For 19 sheets that contain germanium, the band gap and electron affinity were calculated with HSE06@PBE using GPAW, and the results are collected in the table below. The geometries come from an earlier relaxation with rev-vdW-DF2.

```
crystal                     form  band gap (eV)  electron affinity (eV)
GeSiO3              single layer            5.5                   1.188
TlGeF3              single layer            5.5                   1.625
GeSn3O4             single layer            3.8                   2.350
GePbO2                  2 layers            2.8                   2.354
GeC                 single layer            2.8                   2.405
Ge4Se3S             single layer            1.7                   3.088
Ge4TeSe3            single layer            1.3                   3.252
GePbS3              single layer            3.1                   3.357
GeI2                    2 layers            2.7                   3.426
Ge2TeSe             single layer            0.9                   3.462
GeSnTe2             single layer            1.1                   3.590
GeSnO2              single layer            2.6                   3.675
GeSnSb4Te8          single layer            0.9                   3.984
GeBi2Te4    parallel, Te over Bi            1.1                   4.020
GeSnBi4Te8          single layer            1.0                   4.081
Ge2NCl                  2 layers            1.3                   4.376
GeTe                single layer            0.5                   4.402
Ge2Sb2Se5           single layer            0.9                   4.543
Ge2Sb2S5                2 layers            0.8                   4.789
```

The electron affinity and the band gap broadly move in opposite directions. A crystal with a larger electron affinity will usually have a smaller band gap, though not always. The trend does not hold everywhere. Compare Ge2NCl and Ge2TeSe, with an electron affinity of 4.376 eV and 3.462 eV respectively. Although Ge2NCl has the larger electron affinity, its band gap of 1.3 eV is larger than the 0.9 eV found for Ge2TeSe. The 4 crystals that contain oxygen have a mean band gap of 3.7 eV, compared with 1.7 eV for the others.